For a first look at crystals that contain holmium, the table shows the volume per atom and formation energy of 11 of them, as calculated with PBE in VASP. One column is different from the rest: the mean atomic mass follows from the formula and is not a calculated result.

```
crystal      structure  volume per atom (Å³)  mean atomic mass (u)  formation energy (eV/atom)
Ho3Mn4Au4         Fmm2                  21.1                   137                      −0.189
HoCoPdSn3         Pbcm                  21.0                   114                      −0.457
Ho3Ni6Ge2        Im-3m                  15.6                    90                      −0.596
Ho3Mn4Ge6       I4/mmm                  18.0                    88                      −0.462
HoMnGa3         P4/mmm                  17.8                    86                      −0.393
NdHoFeSi2         C2/m                  19.6                    84                      −0.652
Ho2Ga10Co       I4/mmm                  18.8                    84                      −0.346
Ho6Mn8Fe15       Fm-3m                  14.6                    78                       0.025
HoGa6Co6          Immm                  13.7                    72                      −0.327
HoFe2Ni2Si2       Pnnm                  13.5                    64                      −0.537
Ho4Al16Ni3      P4/mmm                  17.6                    55                      −0.484
```

Crystals with a larger volume per atom mostly have a higher mean atomic mass as well. Here is one case that does not fit: the volume per atom is 19.6 Å³ for NdHoFeSi2 and 15.6 Å³ for Ho3Ni6Ge2, while the mean atomic mass is 84 u for NdHoFeSi2 and 90 u for Ho3Ni6Ge2, so NdHoFeSi2 has the lower mean atomic mass of the two. We find the same kind of exception for Ho4Al16Ni3 and Ho6Mn8Fe15. With 17.6 Å³, Ho4Al16Ni3 has the larger volume per atom, while Ho6Mn8Fe15 has 14.6 Å³. The mean atomic mass of Ho4Al16Ni3, however, is lower: 55 u against 78 u for Ho6Mn8Fe15. If you take only the 3 crystals that contain nickel, their volume per atom averages 15.6 Å³, compared with 18.1 Å³ for the rest.

Volumes from PBE tend to be a little larger than measured ones, which makes the densities a little too low.